Formation energy and maximum atomic spin moment of crystals that contain tin

The table below lists formation energy and maximum atomic spin moment for 10 crystals that contain tin, calculated with PBE in VASP. Unlike the other columns, the mean atomic mass is taken from the formula rather than calculated.

```
crystal,structure,formation energy (eV/atom),mean atomic mass (u),max. spin moment of an atom (μB)
Cr7Cd2Sn6,P2/m,0.28,86.7,3.1
Fe7Sn4,P-6m2,0.14,78.7,2.5
Fe3Cu3Sn2,P-6m2,0.08,74.4,2.4
VCu6Sn6,Cmmm,0.13,88.0,2.4
Lu2CoSn4,Cmcm,-0.43,126.2,0.7
KNi4Sn2,I4/mcm,-0.09,73.0,0.0
Ti4CoSn2,I4/mcm,-0.33,69.7,0.0
Lu4CoSn8,Pmm2,-0.43,131.4,0.0
Zr2Hf3NiSn3,P6_3/mcm,-0.49,125.9,0.0
Ca3NiCu2Sn3,Imm2,-0.47,73.6,0.0
```

The highest formation energy in the table belongs to Cr7Cd2Sn6 (0.28 eV/atom), the lowest to Zr2Hf3NiSn3 (−0.49 eV/atom). Broadly, a higher formation energy comes with a larger maximum atomic spin moment in this table, although the pattern is not strict. The tendency does not hold for KNi4Sn2 and Lu2CoSn4. Although KNi4Sn2 has the higher formation energy, −0.09 eV/atom compared with −0.43 eV/atom, its maximum atomic spin moment of 0.0 μB is smaller than the 0.7 μB of Lu2CoSn4. Taking the 3 crystals that contain cobalt separately, their mean formation energy comes to −0.40 eV/atom, while the others average −0.06 eV/atom.